### Crystals of space group R3m that contain carbon, calculated Fermi velocity and lattice parameter c

Listed are 9 crystals of space group R3m that contain carbon with their Fermi velocity and lattice parameter c, as calculated with r2SCAN in GPAW.

| crystal | mean Fermi velocity (×10⁵ m/s) | c (Å) |
|---|---|---|
| ZrMoSiC | 3.036 | 18.9016 |
| HfTiC | 3.240 | 15.0241 |
| HfNbSiC | 3.336 | 19.5428 |
| TiMoSiC | 3.531 | 19.1636 |
| HfMoSiC | 3.567 | 18.8906 |
| TiTaC | 3.780 | 14.6161 |
| TaWSiC | 4.336 | 19.4940 |
| HfNbCN | 6.764 | 15.7165 |
| ZrHfCN | 8.800 | 16.0262 |

No clear link between the lattice parameter c and the Fermi velocity appears here. The highest Fermi velocity is found for ZrHfCN and the lowest Fermi velocity for ZrMoSiC, at 8.800 ×10⁵ m/s and 3.036 ×10⁵ m/s. Averaged over the 5 crystals that contain silicon, the Fermi velocity is 3.561 ×10⁵ m/s. For the rest it is 5.646 ×10⁵ m/s.